### Computed formation energy and elastic constant C44 for crystals that contain tin

The formation energy and elastic constant C44 of 14 crystals that contain tin are given below. Each value is a calculated result. The calculations used PET-MAD-S 1.6+D3(BJ) in UPET.

| crystal | formation energy (eV/atom) | C44 (GPa) |
|---|---|---|
| Mg2SiSnN4 (I-4) | -0.972 | 137 |
| Si6SnC7 (R3m) | -0.118 | 130 |
| SiSnC2 (R3m) | 0.342 | 104 |
| Sn3N4 (P6_3/m) | 0.150 | 30 |
| TiSnS4 (I-4) | -0.894 | 20 |
| Pt3SnS8 (P-3m1) | -0.563 | 20 |
| CsRbSnF6 (P3m1) | -3.052 | 17 |
| TiSnSe3S (P3m1) | -0.897 | 11 |
| Sn3SeS5 (P3m1) | -0.567 | 11 |
| Sn4SeS7 (P3m1) | -0.575 | 10 |
| TiSn2Se2S4 (P-3m1) | -0.831 | 10 |
| ZrSn4Se2S8 (P3m1) | -0.819 | 10 |
| Sn2Se3S (P3m1) | -0.467 | 9 |
| HfSn4Se2S8 (P3m1) | -0.819 | 9 |

The highest formation energy belongs to SiSnC2, with 0.342 eV/atom. The lowest belongs to CsRbSnF6, with -3.052 eV/atom. Knowing the elastic constant C44 does not help to predict the formation energy for these crystals. Some of these crystals exist only on paper. Whether all of them can be made is not shown by such calculations.